### Calculated surface energy and mean nearest-neighbour distance for films that contain niobium

This section reports calculated values of the surface energy and mean nearest-neighbour distance for 12 films that contain niobium. All calculations were carried out in UPET 0.3.1 at the PET-OMat-S level.

```
crystal	crystal structure	film	surface energy (J/m²)	mean nearest-neighbour distance (Å)
YNbPd(110)	I4mm	9.1 Å	1.123	2.6975
Nb3CN2(001)	Immm	9.4 Å	1.614	2.1602
Nb2AsP(010)	Imm2	8.5 Å	2.378	2.5322
NbP(110)	I4_1md	7.0 Å	2.147	2.4766
TiNbN2(001)	I4_1/amd	4.3 Å	0.937	2.1178
NbGeSb(100)	P4/nmm	9.2 Å	1.396	2.7476
NbTe4(110)	P4/mcc	18.7 Å	0.089	2.8712
Nb2Cr2CN(110)	P4mm	8.6 Å	1.562	2.0262
TiNbAlC(10-10)	P-3m1	5.3 Å	2.425	2.2609
TaNbAsP(100)	Imm2	5.0 Å	2.318	2.4994
YNbSN2(11-20)	P-6m2	5.5 Å	0.865	2.1336
NbMnAs2(10-10)	P-3m1	6.2 Å	0.917	2.5120
```

The highest surface energy in the table belongs to TiNbAlC(10-10) (2.425 J/m²), whereas the lowest surface energy is found for NbTe4(110) (0.089 J/m²). For the crystals considered here, the mean nearest-neighbour distance and the surface energy vary largely independently of each other.

The 3 crystals that contain phosphorus have a mean surface energy of 2.281 J/m², compared with 1.214 J/m² for the remaining ones. The crystals TaNbAsP(100) and NbMnAs2(10-10) have nearly the same mean nearest-neighbour distance (2.4994 Å and 2.5120 Å) but clearly different values of surface energy (2.318 J/m² and 0.917 J/m²).